## Densities of states near the Fermi level of crystals that contain copper

The table lists densities of states near the Fermi level for 7 crystals that contain copper, calculated with PBE in Elk. Before the calculations, each structure was relaxed using LDA. Mean atomic mass needs no calculation. The formula fixes it.

| crystal | mean atomic mass (u) | DOS within 0.2 eV of the Fermi level (states/eV per atom) |
|---|---|---|
| CuH2 (rutile) | 21.85 | 0.16 |
| ZnCuO2 (P3m1) | 40.23 | 0.62 |
| CuBSe2 (P3m1) | 58.07 | 0.26 |
| Cu5Mo (Cm) | 68.95 | 0.58 |
| CuHgO2 (P3m1) | 74.03 | 0.76 |
| NiCu3Ag2Sn2 (Pm) | 87.81 | 0.34 |
| Cu3Ag2AuSn2 (Pm) | 105.10 | 0.26 |

No clear relation between mean atomic mass and density of states near the Fermi level appears in this table. The density of states near the Fermi level ranges from 0.16 states/eV per atom for CuH2 to 0.76 states/eV per atom for CuHgO2.